The table lists mean nearest-neighbour distances for 17 crystals of two elements, calculated with EAM in LAMMPS. Unlike the other values, the mean atomic mass is not computed. It is derived from the formula.

| crystal | mean atomic mass (u) | mean nearest-neighbour distance (Å) |
|---|---|---|
| AlCu3 (Fm-3m) | 54.41 | 2.58 |
| AlCu3 (P-6m2) | 54.41 | 2.58 |
| FeNi (C2/m) | 57.27 | 2.51 |
| FeNi (Imma) | 57.27 | 2.44 |
| FeNi3 (R-3m) | 57.98 | 2.45 |
| FeNi7 (Cmmm) | 58.34 | 2.49 |
| CoNi8 (I4/mmm) | 58.72 | 2.49 |
| CoCu (Pmm2) | 61.24 | 2.51 |
| ZrTi2 (P6/mmm) | 62.32 | 2.83 |
| Al7Pt3 (Im-3m) | 77.41 | 2.54 |
| NiPd (P4/mmm) | 82.56 | 2.63 |
| Ni3Au (Cu3Au type) | 93.26 | 2.60 |
| CoPt (P4/mmm) | 127.01 | 2.62 |
| CuAu (Amm2) | 130.26 | 2.62 |
| TaW (Imma) | 182.39 | 2.76 |
| Ta2W3 (C2/m) | 182.68 | 2.76 |
| TaW7 (Cmmm) | 183.48 | 2.74 |

Mean nearest-neighbour distance: maximum 2.83 Å (ZrTi2), minimum 2.44 Å (FeNi (Imma)). Mean atomic mass and mean nearest-neighbour distance tend to rise together: where mean atomic mass is higher, mean nearest-neighbour distance is mostly larger. One exception: CoNi8, with mean atomic mass 58.72 u, has a mean nearest-neighbour distance of 2.49 Å, while AlCu3 (Fm-3m), with mean atomic mass 54.41 u, has 2.58 Å. So CoNi8 has the higher mean atomic mass but its mean nearest-neighbour distance is smaller.